## Computed minimum direct gap and electron affinity across films with (11-20) faces that contain sulfur

We report here the minimum direct gap and electron affinity of 7 films with (11-20) faces that contain sulfur. Each value comes from a PBEsol+D3(BJ) calculation run in GPAW 26.7.0. Structural relaxation had been done separately, with PBE, prior to the calculations reported here.

| crystal | crystal structure | film | minimum direct gap (eV) | electron affinity (eV) |
|---|---|---|---|---|
| ZnHg2SeS2(11-20) | P3m1 | 8.3 Å | 0.986 | 4.73 |
| CdHgTeS(11-20) | P3m1 | 8.9 Å | 1.066 | 4.52 |
| Cd2SeS(11-20) | P3m1 | 8.6 Å | 1.612 | 4.40 |
| ZnCdSeS(11-20) | P3m1 | 8.2 Å | 1.833 | 4.19 |
| Cd3TeSeS(11-20) | P3m1 | 6.6 Å | 1.444 | 4.18 |
| Zn2SeS(11-20) | P3m1 | 7.9 Å | 2.221 | 3.82 |
| MgZnSeS(11-20) | P3m1 | 10.1 Å | 2.358 | 3.72 |

When the crystals are compared pairwise, the one with the larger minimum direct gap mostly has the smaller electron affinity. Against this trend, Cd2SeS(11-20) has a larger minimum direct gap than Cd3TeSeS(11-20) (1.612 eV versus 1.444 eV), and still the electron affinity of Cd2SeS(11-20) is larger: 4.40 eV against 4.18 eV. Among these crystals, ZnHg2SeS2(11-20) has the largest electron affinity (4.73 eV), while MgZnSeS(11-20) has the smallest (3.72 eV).